This table covers 8 crystals that contain tellurium. Their band gaps were calculated with HSE06@PBE using GPAW 26.7.0. The geometries used here come from an earlier relaxation with LDA. The column of mean atomic masses is taken from the formulas and not from the calculations.

| crystal | band gap (eV) | mean atomic mass (u) |
|---|---|---|
| MgCd2HgTe4 (Pm) | 1.395 | 120 |
| Cd3Te2Se (P3m1) | 1.074 | 112 |
| ZnCd2Te2Se (Imm2) | 1.480 | 104 |
| SrCaTe2 (R-3m) | 2.234 | 96 |
| Tl2TeCl6 (Fm-3m) | 3.025 | 83 |
| Na4Ag4TeSe2S (I4mm) | 1.144 | 70 |
| Mg5Zn3Te2Se6 (P1) | 2.591 | 65 |
| Be6TeSe5 (Cm) | 3.053 | 48 |

A larger band gap goes, on the whole, with a lower mean atomic mass. ZnCd2Te2Se runs against this tendency: its band gap of 1.480 eV is larger than that of Na4Ag4TeSe2S (1.144 eV), yet its mean atomic mass, 104 u, is higher than the 70 u of Na4Ag4TeSe2S. Similar band gap does not imply similar mean atomic mass: Tl2TeCl6 (3.025 eV, 83 u) and Be6TeSe5 (3.053 eV, 48 u) show this.

Some of these crystals exist only on paper, and calculations like these do not tell whether all of them can be made.